For 8 crystals that contain titanium we calculated the mean nearest-neighbour distance and band gap with PBE+SOC in SIESTA, and the table collects the results. The mean atomic mass is just the formula's atomic masses averaged, so it is not an output of the calculations.

\begin{tabular}{lrrr}
\hline
crystal & mean nearest-neighbour distance (Å) & mean atomic mass (u) & band gap (eV) \\
\hline
SrTiO3 (cubic perovskite) & 2.132 & 36.7 & 1.8 \\
SrTiO3 (R3m) & 2.065 & 36.7 & 2.0 \\
SrTiO3 (Amm2) & 2.068 & 36.7 & 2.0 \\
SrTiO3 (P4mm) & 2.086 & 36.7 & 1.8 \\
BaTiO3 (R3m) & 2.061 & 46.6 & 2.5 \\
BaTiO3 (Amm2) & 2.074 & 46.6 & 2.2 \\
BaTiO3 (cubic perovskite) & 2.180 & 46.6 & 1.7 \\
BaTiO3 (P4mm) & 2.097 & 46.6 & 1.8 \\
\hline
\end{tabular}

The band gap spans from 1.7 eV for BaTiO3 (cubic perovskite) up to 2.5 eV for BaTiO3 (R3m). The mean nearest-neighbour distance and the band gap mostly pull in opposite directions here. Where the mean nearest-neighbour distance is larger, the band gap is usually smaller. BaTiO3 (Amm2) and SrTiO3 (R3m) go against the trend. BaTiO3 (Amm2) has the larger mean nearest-neighbour distance of the two (2.074 Å versus 2.065 Å), but its band gap of 2.2 eV is larger than the 2.0 eV we get for SrTiO3 (R3m).